Listed below are 12 crystals of space group P2/m with their transverse speed of sound, mean nearest-neighbour distance, minimum optical phonon frequency and formation energy. All values were computed with SevenNet-l3i5 using SevenNet 0.13.0.

<table>
<tr><th>crystal</th><th>transverse speed of sound (km/s)</th><th>mean nearest-neighbour distance (Å)</th><th>min. optical phonon at Γ (cm⁻¹)</th><th>formation energy (eV/atom)</th></tr>
<tr><td>LaLuF6</td><td>2.4</td><td>2.2704</td><td>-72.5</td><td>-4.13</td></tr>
<tr><td>FeCo2Pd</td><td>2.8</td><td>2.5911</td><td>-70.0</td><td>0.06</td></tr>
<tr><td>LuScF6</td><td>2.8</td><td>2.1559</td><td>-69.2</td><td>-4.02</td></tr>
<tr><td>Sn6Se5S</td><td>1.9</td><td>2.9907</td><td>-57.8</td><td>-0.43</td></tr>
<tr><td>CoNi2WSi8</td><td>2.2</td><td>2.3383</td><td>-45.7</td><td>-0.33</td></tr>
<tr><td>FeCo2Pt</td><td>2.5</td><td>2.5887</td><td>-31.1</td><td>-0.07</td></tr>
<tr><td>ZrCrAgTe4</td><td>1.3</td><td>2.8279</td><td>25.2</td><td>-0.42</td></tr>
<tr><td>Fe3NiSb4</td><td>2.2</td><td>2.5673</td><td>39.8</td><td>-0.08</td></tr>
<tr><td>Sc2AlGa3N6</td><td>4.2</td><td>2.1467</td><td>72.7</td><td>-0.83</td></tr>
<tr><td>YAl2GaN4</td><td>4.3</td><td>2.0912</td><td>80.4</td><td>-0.92</td></tr>
<tr><td>FeCo2Ni</td><td>2.8</td><td>2.4985</td><td>86.9</td><td>-0.02</td></tr>
<tr><td>Co5Ni</td><td>2.9</td><td>2.4666</td><td>87.9</td><td>-0.02</td></tr>
</table>

- A higher transverse speed of sound mostly goes with a smaller mean nearest-neighbour distance in these crystals.
- An exception is FeCo2Pd: its transverse speed of sound is higher than that of CoNi2WSi8 (2.8 km/s against 2.2 km/s), yet its mean nearest-neighbour distance is larger (2.5911 Å against 2.3383 Å).
- Comparison of FeCo2Ni with LaLuF6 gives a further exception. For transverse speed of sound, FeCo2Ni gives 2.8 km/s and LaLuF6 gives 2.4 km/s, so FeCo2Ni has the higher transverse speed of sound. For mean nearest-neighbour distance, FeCo2Ni gives 2.4985 Å and LaLuF6 gives 2.2704 Å, so the mean nearest-neighbour distance of FeCo2Ni is larger.
- Of the crystals listed, YAl2GaN4 has the highest transverse speed of sound (4.3 km/s) and ZrCrAgTe4 the lowest (1.3 km/s).

Negative entries in the phonon frequency table are to be read as imaginary frequencies, and a structure that shows one is not stable in the given form.